### Sulfur vacancies: density of states near the Fermi level, outward shift of the neighbours and maximum shift of a host atom

Below are calculated density of states near the Fermi level, outward shift of the neighbours and maximum shift of a host atom for 7 sulfur vacancies. The values come from GFN1-xTB calculations run in tblite.

| crystal | crystal structure | defect | DOS within 0.4 eV of the Fermi level (states/eV per atom) | mean outward shift of neighbours (Å) | max. shift of a host atom (Å) |
|---|---|---|---|---|---|
| NbS2 | – | S vacancy, sheet, cell of 35 atoms | 0.78 | 0.409 | 0.409 |
| NbW3SeS7 | Pm | S vacancy (site 1 of 7), cell of 23 atoms | 0.22 | −0.208 | 0.300 |
| NbWMo2S8 | P3m1 | S vacancy (site 5 of 8), cell of 35 atoms | 0.30 | −0.120 | 0.149 |
| NbMo3S8 | Pmm2 | S vacancy (site 4 of 4), cell of 23 atoms | 0.41 | −0.099 | 0.146 |
| NbMoS4 | R3m | S vacancy (site 3 of 4), cell of 23 atoms | 0.59 | −0.094 | 0.144 |
| NbW2MoS8 | Pmm2 | S vacancy (next to 1 Mo and 2 W), cell of 23 atoms | 0.35 | −0.075 | 0.122 |
| NbW3S8 | Pmm2 | S vacancy (site 1 of 4), cell of 23 atoms | 0.34 | −0.065 | 0.081 |

A higher density of states near the Fermi level mostly goes with a larger outward shift of the neighbours. Compare the S vacancy in NbMo3S8 and the S vacancy in NbW3S8: density of states near the Fermi level 0.41 states/eV per atom and 0.34 states/eV per atom, outward shift of the neighbours −0.099 Å and −0.065 Å. Despite the higher density of states near the Fermi level, the S vacancy in NbMo3S8 has the smaller outward shift of the neighbours. The S vacancy in NbS2 has the highest density of states near the Fermi level in the table (0.78 states/eV per atom), and the S vacancy in NbW3SeS7 has the lowest density of states near the Fermi level (0.22 states/eV per atom).